# Crystals of three elements: density and volume per atom

The values in the table come from HSE12 calculations in VASP 6.6.1 and give the density and volume per atom of 6 crystals of three elements. Unlike the other values, the mean atomic mass follows from the formula and requires no calculation.

| crystal | structure | density (g/cm³) | mean atomic mass (u) | volume per atom (Å³) |
|---|---|---|---|---|
| HgCdTe2 | P3m1 | 6.72 | 142.1 | 35.1 |
| MgSnAs2 | I-42d | 4.45 | 73.2 | 27.3 |
| BaSnO3 | cubic perovskite | 7.26 | 60.8 | 13.9 |
| BaZrO3 | cubic perovskite | 6.26 | 55.3 | 14.7 |
| MgSiAs2 | I-42d | 3.63 | 50.6 | 23.1 |
| AlAgS2 | I-42d | 3.88 | 49.7 | 21.3 |

The density is highest for BaSnO3, at 7.26 g/cm³, and lowest for MgSiAs2, at 3.63 g/cm³. The density and the mean atomic mass largely go together: a higher density usually comes with a higher mean atomic mass. Compared with HgCdTe2, BaSnO3 has a higher density, 7.26 g/cm³ against 6.72 g/cm³, but a mean atomic mass that is lower, 60.8 u against 142.1 u. Heavier atoms alone would make HgCdTe2 denser than BaSnO3. The larger room they take up, 35.1 Å³ per atom compared with 13.9 Å³, reverses this and makes HgCdTe2 the less dense of the two.